Calculated volume per atom and density of 9 crystals of space group R-3m that contain sulfur are given below. Method: PBEsol. Program: VASP. Mean atomic mass is fixed by the formula and is not a calculated quantity.

```
crystal   mean atomic mass (u)  volume per atom (Å³)  density (g/cm³)
MgS                         28                  17.6            2.658
KLuS2                       70                  24.0            4.806
Pb2TeS                     144                  29.3            8.128
Mg2BeS3                     26                  18.2            2.337
Zr2TeS                      86                  20.7            6.858
Li4SO                       13                  11.4            1.841
In2Ni3S2                    67                  15.6            7.131
Sr2SeS                      72                  28.3            4.205
LaAgS2                      78                  21.9            5.896
```

Density ranges from 1.841 g/cm³ for Li4SO to 8.128 g/cm³ for Pb2TeS. In most cases, the higher the density, the higher the mean atomic mass. Compare In2Ni3S2 and Sr2SeS: density 7.131 g/cm³ against 4.205 g/cm³, mean atomic mass 67 u against 72 u. Here the higher density comes with a mean atomic mass that is lower. Although the atoms of Sr2SeS are heavier on average, it is the less dense of the two. The reason is its larger volume per atom: 28.3 Å³, compared with 15.6 Å³ for In2Ni3S2.